**Calculated maximum shift of a host atom, defect formation energy and gap between filled and empty levels of point defects in crystals that contain germanium**

The following table contains the maximum shift of a host atom, defect formation energy and gap between filled and empty levels of 8 point defects in crystals that contain germanium. These values were obtained by calculation with PBEsol, run in VASP.

| crystal | crystal structure | defect | max. shift of a host atom (Å) | defect formation energy (eV) | gap between filled and empty levels (eV) |
|---|---|---|---|---|---|
| Si2Ge3SnN8 | Imm2 | Sn-on-Si antisite, cell of 28 atoms | 0.219 | 3.836 | 1.97 |
| HfSiGe2O8 | Cmmm | O vacancy (next to 2 Ge and 1 Si), cell of 23 atoms | 0.250 | 4.320 | 1.24 |
| Ge3Sn2Te2Se3 | Cm | Sn-on-Ge antisite (site 1 of 3), cell of 30 atoms | 0.115 | −0.305 | 0.16 |
| Si4GeC5 | P3m1 | C vacancy (site 1 of 5), cell of 39 atoms | 0.086 | 4.029 | 0.10 |
| Al4GeO8 | C2/m | H interstitial, cell of 27 atoms | 0.282 | 2.239 | 0.00 |
| Si14GeSn | P-42m | Sn interstitial, cell of 33 atoms | 2.299 | 3.438 | 0.00 |
| Mg2TiGeO6 | R3 | Ti vacancy, cell of 39 atoms | 0.304 | 15.122 | 0.00 |
| Ge2SiN4 | Cc | N vacancy (site 3 of 4), cell of 27 atoms | 0.252 | 3.367 | 0.00 |

With almost the same maximum shift of a host atom (0.250 Å against 0.252 Å), the O vacancy in HfSiGe2O8 and the N vacancy in Ge2SiN4 still differed markedly in gap between filled and empty levels (1.24 eV against 0.00 eV). On the whole, where the maximum shift of a host atom was larger, the gap between filled and empty levels was smaller. This tendency did not hold for the Sn-on-Si antisite in Si2Ge3SnN8 and the C vacancy in Si4GeC5. Although the Sn-on-Si antisite in Si2Ge3SnN8 had the larger maximum shift of a host atom (0.219 Å against 0.086 Å), its gap between filled and empty levels of 1.97 eV was larger than the 0.10 eV of the C vacancy in Si4GeC5. Each defect was neutral, and its energy was defined for atoms exchanged with the pure elements.